This table gives calculated values of the elastic constant C33, volume per atom and transverse speed of sound for 13 crystals of two elements. All calculations were carried out with PBE in GPAW.

| crystal | C33 (GPa) | volume per atom (Å³) | transverse speed of sound (km/s) |
|---|---|---|---|
| CrSi2 (P6_422) | 417.93 | 11.9 | 5.601 |
| AlNi (CsCl type) | 203.03 | 12.1 | 3.482 |
| SnO2 (P4_2/mnm) | 383.96 | 12.5 | 3.592 |
| WMo2 (I4/mmm) | 475.82 | 15.9 | 3.141 |
| AgAu (R-3m) | 170.66 | 18.0 | 1.339 |
| Ba2O3 (I4_1md) | 104.01 | 19.6 | 2.029 |
| ZnSe (wurtzite) | 112.20 | 23.5 | 2.297 |
| Na3P (P6_3/mmc) | 59.95 | 23.6 | 2.855 |
| GaAs (wurtzite) | 136.06 | 24.0 | 2.786 |
| NaGe2 (CdI2 type) | 32.24 | 24.4 | 1.997 |
| SiSe2 (I-42d) | 35.83 | 27.5 | 1.956 |
| GeSn (wurtzite) | 103.49 | 29.8 | 2.321 |
| K3Bi (P6_3/mmc) | 24.97 | 46.0 | 1.419 |

If the crystals are compared in pairs, the one with the larger volume per atom usually has the lower elastic constant C33. The trend does not hold everywhere. Compare WMo2 and AlNi, with a volume per atom of 15.9 Å³ and 12.1 Å³ respectively. Although WMo2 has the larger volume per atom, its elastic constant C33 of 475.82 GPa is higher than the 203.03 GPa found for AlNi. Comparing GaAs with Ba2O3 gives another counter-example: the volume per atom of GaAs is 24.0 Å³ and that of Ba2O3 is 19.6 Å³, so GaAs has the larger volume per atom, but its elastic constant C33 is higher, at 136.06 GPa against 104.01 GPa. The highest elastic constant C33 here is that of WMo2, 475.82 GPa, and the lowest is found for K3Bi, 24.97 GPa.

As is usual for PBE, the volumes are likely to be a little too large and the densities correspondingly a little too small.